I used VASP 6.6.1 with LDA to calculate the electronic permittivity, maximum zone-centre phonon frequency without LO shift and volume per atom of 6 crystals that contain sulfur. The table collects the results. The mean atomic mass in the table is not a calculated result. It follows from the formula.

```
crystal,structure,electronic relative permittivity,"max. phonon at Γ, no LO shift (cm⁻¹)",volume per atom (Å³),mean atomic mass (u)
Mg3ZnS4,P4/mmm,6.6,329.9,16.529,33.3
NaLi3S2,Fd-3m,4.2,543.1,15.889,18.0
Zn2SeS,P3m1,6.7,312.9,20.154,60.4
Mg2TeS,P3m1,5.1,352.9,26.769,52.1
BaS,zinc blende,3.9,202.9,40.525,84.7
ZrTiPb2S2O4,I4mm,8.2,734.1,16.845,68.2
```

Crystals with a higher mean atomic mass mostly have a larger volume per atom as well. I note ZrTiPb2S2O4 and Mg2TeS as one departure from the rule. The mean atomic mass of ZrTiPb2S2O4 (68.2 u) is higher than that of Mg2TeS (52.1 u), and still its volume per atom, 16.845 Å³, is smaller than 26.769 Å³. The volume per atom of BaS, 40.525 Å³, is the largest in the table, and that of NaLi3S2, 15.889 Å³, is the smallest.